Listed below are 11 point defects in crystals that contain oxygen. Their maximum gap near the Fermi level and maximum atomic spin moment were calculated in VASP with r2SCAN0. Prior structure relaxation: PBEsol.

<table>
<tr><th>crystal</th><th>crystal structure</th><th>defect</th><th>max. gap near the Fermi level (eV)</th><th>max. spin moment of an atom (μB)</th></tr>
<tr><td>Hf2TiVO8</td><td>Cm</td><td>12.5% N</td><td>3.9</td><td>0.000</td></tr>
<tr><td>Li2NbBiO6</td><td>R-3</td><td>Hf-doped, cell of 40 atoms</td><td>2.7</td><td>0.082</td></tr>
<tr><td>WO3</td><td>Cmmm</td><td>Cu interstitial, +0.75% biaxial strain in the (110) plane, cell of 33 atoms</td><td>0.9</td><td>0.190</td></tr>
<tr><td>ZrHfSi2O8</td><td>I-4m2</td><td>In-doped, cell of 36 atoms</td><td>6.2</td><td>0.217</td></tr>
<tr><td>LiAlO2</td><td>P3m1</td><td>Pb-doped, cell of 36 atoms</td><td>4.8</td><td>0.217</td></tr>
<tr><td>KAlGeO4</td><td>P31c</td><td>25% Si</td><td>2.8</td><td>0.274</td></tr>
<tr><td>MgZnO2</td><td>P3m1</td><td>Ag-doped, cell of 32 atoms</td><td>2.2</td><td>0.284</td></tr>
<tr><td>MgO</td><td>rock salt</td><td>As-doped, cell of 32 atoms</td><td>4.2</td><td>0.363</td></tr>
<tr><td>Ta3SbO10</td><td>Pm</td><td>Ti-doped, cell of 28 atoms</td><td>2.4</td><td>0.469</td></tr>
<tr><td>FeSbO4</td><td>Cmmm</td><td>O vacancy (next to 2 Fe and 1 Sb), cell of 23 atoms</td><td>3.8</td><td>4.325</td></tr>
<tr><td>Mn2ZnO4</td><td>I4_1/amd</td><td>Mn-on-Zn antisite, cell of 28 atoms</td><td>3.5</td><td>4.535</td></tr>
</table>

In this table, maximum gap near the Fermi level does not follow maximum atomic spin moment in any clear way. Maximum gap near the Fermi level is largest for In-doped ZrHfSi2O8 (6.2 eV) and smallest for the Cu interstitial in WO3 (0.9 eV).